Computed formation energies of selected crystals that contain indium

For this report I calculated the formation energies of 9 crystals that contain indium, using PBE in Quantum ESPRESSO, and the results are gathered in the table below. The column for mean atomic mass follows from the formula alone and did not need any calculation.

| crystal | structure | mean atomic mass (u) | formation energy (eV/atom) |
|---|---|---|---|
| GaInSb2 | R-3m | 107.0 | 0.0380 |
| Ca2LiInO4 | P4/mmm | 33.2 | -1.9520 |
| GaIn2Sb3 | Cmc2_1 | 110.8 | -0.1232 |
| ScGa2InN4 | P-42m | 44.4 | -0.5516 |
| InSi | zinc blende | 71.5 | 0.4891 |
| Be3InSb2P | P-6m2 | 59.5 | 0.0824 |
| MgIn2SiO6 | P-6m2 | 37.8 | -1.8952 |
| NaLiIn2O2 | P4/mmm | 48.6 | -0.9716 |
| In4BAsP4 | Imm2 | 66.9 | -0.0087 |

Of the crystals in the table, InSi has the highest formation energy (0.4891 eV/atom) and Ca2LiInO4 has the lowest formation energy (-1.9520 eV/atom). There is a general tendency for the mean atomic mass to be higher where the formation energy is higher.

One exception concerns Be3InSb2P and GaIn2Sb3. The formation energy is higher for Be3InSb2P (0.0824 eV/atom) than for GaIn2Sb3 (-0.1232 eV/atom), while the mean atomic mass of Be3InSb2P, at 59.5 u, is lower than that of GaIn2Sb3, at 110.8 u. The mean formation energy is -1.6063 eV/atom for the 3 crystals that contain oxygen and -0.0123 eV/atom for all the others.